### Calculated volume per atom and lattice parameter c for crystals of space group Ibam that contain zinc

The table below lists the volume per atom and lattice parameter c of 11 crystals of space group Ibam that contain zinc, calculated with PBE in VASP.

<table>
<tr><th>crystal</th><th>volume per atom (Å³)</th><th>c (Å)</th></tr>
<tr><td>Ba2ZnBi2</td><td>38.83</td><td>7.209</td></tr>
<tr><td>Ba2ZnSb2</td><td>36.78</td><td>7.061</td></tr>
<tr><td>K2ZnTe2</td><td>36.85</td><td>7.048</td></tr>
<tr><td>Sr2ZnBi2</td><td>34.41</td><td>6.970</td></tr>
<tr><td>Na2ZnSe2</td><td>24.52</td><td>6.226</td></tr>
<tr><td>ZnSnO3</td><td>17.77</td><td>5.998</td></tr>
<tr><td>Na2ZnS2</td><td>21.58</td><td>5.972</td></tr>
<tr><td>ZnGeO3</td><td>14.37</td><td>5.768</td></tr>
<tr><td>ZnSiO3</td><td>14.43</td><td>5.532</td></tr>
<tr><td>Na2ZnO2</td><td>13.81</td><td>5.441</td></tr>
<tr><td>TiV4Zn3</td><td>14.29</td><td>4.685</td></tr>
</table>

The largest lattice parameter c in the table is found for Ba2ZnBi2 (7.209 Å), and the smallest lattice parameter c for TiV4Zn3 (4.685 Å). Where a crystal has a larger volume per atom than another, its lattice parameter c is in most cases larger as well. Exceptions exist, such as K2ZnTe2 compared with Ba2ZnSb2. The volume per atom of K2ZnTe2 (36.85 Å³) is larger than that of Ba2ZnSb2 (36.78 Å³), but its lattice parameter c (7.048 Å) is smaller than 7.061 Å. A steady increase in lattice parameter c is seen when one element is replaced by the next one down its group: ZnSiO3 5.532 Å, ZnGeO3 5.768 Å, ZnSnO3 5.998 Å. When only the 4 crystals that contain oxygen are considered, the mean lattice parameter c is 5.685 Å. The rest average 6.453 Å.